Outward shift of the neighbours, maximum shift of a host atom and defect formation energy for a set of point defects in crystals that contain chromium

For 10 point defects in crystals that contain chromium, the outward shift of the neighbours, maximum shift of a host atom and defect formation energy were calculated with PET-OMat-S using UPET. The results are collected in the following table.

```
crystal     crystal structure                                               defect  mean outward shift of neighbours (Å)  max. shift of a host atom (Å)  defect formation energy (eV)
TiCrS4                   Cmmm                         Ti vacancy, cell of 23 atoms                                 0.054                          0.264                           6.1
Ti4Cr2CN                P-3m1                          N vacancy, cell of 31 atoms                                 0.069                          0.071                           3.7
CrSi2                  I4/mmm                         Cr vacancy, cell of 26 atoms                                −0.013                          0.018                           3.3
NaCrS2                   R-3m                          S vacancy, cell of 27 atoms                                 0.063                          0.091                           2.8
Cr2GaC               P6_3/mmc                         Ga vacancy, cell of 31 atoms                                 0.004                          0.025                           2.0
Ti2CrN3                 P-3m1  N vacancy (next to 3 Cr and 3 Ti), cell of 23 atoms                                 0.040                          0.056                           1.8
Ti4CrFe2Ni                R3m                  Cr-on-Ni antisite, cell of 32 atoms                                −0.006                          0.032                           0.8
CrBe2                P6_3/mmc                  Be-on-Cr antisite, cell of 36 atoms                                 0.015                          0.065                           0.6
Cr2MoSi6                 C222                  Cr-on-Mo antisite, cell of 36 atoms                                −0.042                          0.049                           0.2
HfNbCrN3                 P3m1                         Cr vacancy, cell of 23 atoms                                 0.070                          0.116                          −0.1
```

The largest outward shift of the neighbours in the table belongs to the Cr vacancy in HfNbCrN3, at 0.070 Å. The smallest belongs to the Cr-on-Mo antisite in Cr2MoSi6, at −0.042 Å. In most cases, a crystal with a larger maximum shift of a host atom also has a larger outward shift of the neighbours. Comparing the Ti vacancy in TiCrS4 with the N vacancy in Ti4Cr2CN gives a counterexample. The maximum shift of a host atom is larger for the Ti vacancy in TiCrS4 (0.264 Å against 0.071 Å), while the outward shift of the neighbours is smaller (0.054 Å against 0.069 Å). Likewise, the Cr-on-Mo antisite in Cr2MoSi6 does not follow the tendency when set beside the Ga vacancy in Cr2GaC. Its maximum shift of a host atom is larger (0.049 Å against 0.025 Å for the Ga vacancy in Cr2GaC), and yet its outward shift of the neighbours (−0.042 Å) is smaller than that of the Ga vacancy in Cr2GaC (0.004 Å). Averaged over the 3 crystals that contain nitrogen, the outward shift of the neighbours is 0.060 Å. For the others the average is 0.011 Å.

For the defect energies, the defects are neutral and atoms are exchanged with the pure elements.